Computed minimum direct gap, ionisation energy and electron affinity across a set of films with (010) faces

All values of minimum direct gap, ionisation energy and electron affinity in this table come from vdW-DF2 calculations performed with SIESTA on 8 films with (010) faces. For every crystal, the structure entering these calculations had first been relaxed with PBEsol.

```
crystal,crystal structure,film,minimum direct gap (eV),ionisation energy (eV),electron affinity (eV)
KIO3(010),P2_1/m,9.6 Å,3.31,6.5,3.217
NaLiY2Se4(010),C2/m,6.1 Å,1.14,4.4,3.243
YTaO4(010),P2/c,10.8 Å,4.20,7.8,3.664
CaCdS2O8(010),Amm2,6.9 Å,3.86,7.8,4.035
Ge3Sn(010),P2_1/m,"8.2 Å, H-capped",0.90,5.0,4.084
Pb2O3(010),Cmcm,11.1 Å,1.27,5.3,4.176
PdSeS(010),P2_1/c,5.7 Å,0.78,5.5,4.916
GaInN2(010),Cm,5.0 Å,0.56,5.5,4.987
```

At the upper end of the range of minimum direct gap lies YTaO4(010) with 4.20 eV, and at the lower end GaInN2(010) with 0.56 eV. Crystals with a larger electron affinity tend to have a smaller minimum direct gap. This does not hold for YTaO4(010) compared with KIO3(010). With a larger electron affinity, 3.664 eV versus 3.217 eV, YTaO4(010) nonetheless has a larger minimum direct gap, 4.20 eV versus 3.31 eV.